## Calculated density and mean nearest-neighbour distance of crystals of two elements

The following table collects density and mean nearest-neighbour distance for 19 crystals of two elements. These are calculated values, obtained with PBEsol using VASP 6.6.1. The mean atomic mass follows from the formula alone, so it is not among the calculated results.

| crystal | structure | density (g/cm³) | mean atomic mass (u) | mean nearest-neighbour distance (Å) |
|---|---|---|---|---|
| K3Na | Fm-3m | 0.964 | 35 | 4.282 |
| KBi2 | cubic Laves | 7.193 | 152 | 3.534 |
| NaBi3 | P6_3/mmc | 9.222 | 162 | 3.438 |
| LaAu | Cmcm | 10.495 | 168 | 3.104 |
| Ga4Ag | P-6m2 | 7.422 | 77 | 2.826 |
| Al6Ag | R-3 | 3.919 | 39 | 2.824 |
| Mg2Zn | C2/m | 3.279 | 38 | 2.777 |
| NbAg | Pmma | 9.891 | 100 | 2.735 |
| NbMo3 | C2/m | 10.004 | 95 | 2.722 |
| SnSe2 | Fd-3m | 5.792 | 92 | 2.715 |
| PtRh3 | I4/mmm | 15.089 | 126 | 2.696 |
| NiAg2 | Immm | 10.483 | 91 | 2.687 |
| SrO | NiAs type | 5.167 | 52 | 2.556 |
| Al5Ni4 | I4/mmm | 5.487 | 41 | 2.496 |
| FeCo | R-3m | 8.885 | 57 | 2.472 |
| Cu2W | P6/mmm | 13.496 | 104 | 2.452 |
| Fe4Ni | C2/m | 8.550 | 56 | 2.409 |
| Be2Ge | antifluorite | 3.969 | 30 | 2.309 |
| Ti2O3 | R3m | 4.442 | 29 | 1.967 |

There is a tendency in the table for the mean atomic mass to be higher where the density is higher. An exception is NiAg2. Its density (10.483 g/cm³) is higher than that of KBi2 (7.193 g/cm³), while its mean atomic mass (91 u) is lower than that of KBi2 (152 u).

KBi2 has heavier atoms than NiAg2, yet it is less dense. This follows from the room its atoms occupy, 35.2 Å³ per atom against 14.5 Å³, since density is the mean atomic mass divided by the volume per atom. The density ranges from 0.964 g/cm³ for K3Na to 15.089 g/cm³ for PtRh3. Although LaAu and NiAg2 differ little in density (10.495 g/cm³ against 10.483 g/cm³), their mean atomic masses are clearly apart: 168 u against 91 u.